# Survey of maximum atomic spin moment and gap between filled and empty levels across point defects in crystals that contain chlorine

The 8 point defects in crystals that contain chlorine considered here were each calculated with LDA, using CP2K 2026.2, and their maximum atomic spin moment and gap between filled and empty levels are collected in the table. The calculations were performed on structures that had been relaxed with PBEsol beforehand.

| crystal | crystal structure | defect | max. spin moment of an atom (μB) | gap between filled and empty levels (eV) |
|---|---|---|---|---|
| Cs2MnCl4 | I4/mmm | O interstitial, cell of 29 atoms | 4.7 | 1.61 |
| CrClO | – | Cl vacancy, sheet, cell of 23 atoms | 3.5 | 0.49 |
| Rb3Cr2Cl9 | P6_3/mmc | Cl vacancy (5-fold site), cell of 27 atoms | 3.9 | 0.32 |
| NaScNCl | R3m | Sc-on-Na antisite, cell of 52 atoms | 0.6 | 0.18 |
| Rb2CdCl4 | I4/mmm | Cd vacancy, cell of 34 atoms | 0.0 | 0.00 |
| AlCuCl4 | P-42c | Sn-doped, cell of 24 atoms | 0.2 | 0.00 |
| YClO | P4/nmm | Se-doped, −1.5% biaxial strain in the (001) plane, cell of 24 atoms | 0.7 | 0.00 |
| K2NaCl3 | P-3m1 | Se-doped, cell of 24 atoms | 0.9 | 0.00 |

A positive relation between gap between filled and empty levels and maximum atomic spin moment is apparent. Crystals whose gap between filled and empty levels is larger generally have a larger maximum atomic spin moment, though not in every case. An exception is the Sc-on-Na antisite in NaScNCl. Its gap between filled and empty levels (0.18 eV) is larger than that of Se-doped K2NaCl3 (0.00 eV), yet its maximum atomic spin moment, 0.6 μB, is smaller than the 0.9 μB of Se-doped K2NaCl3.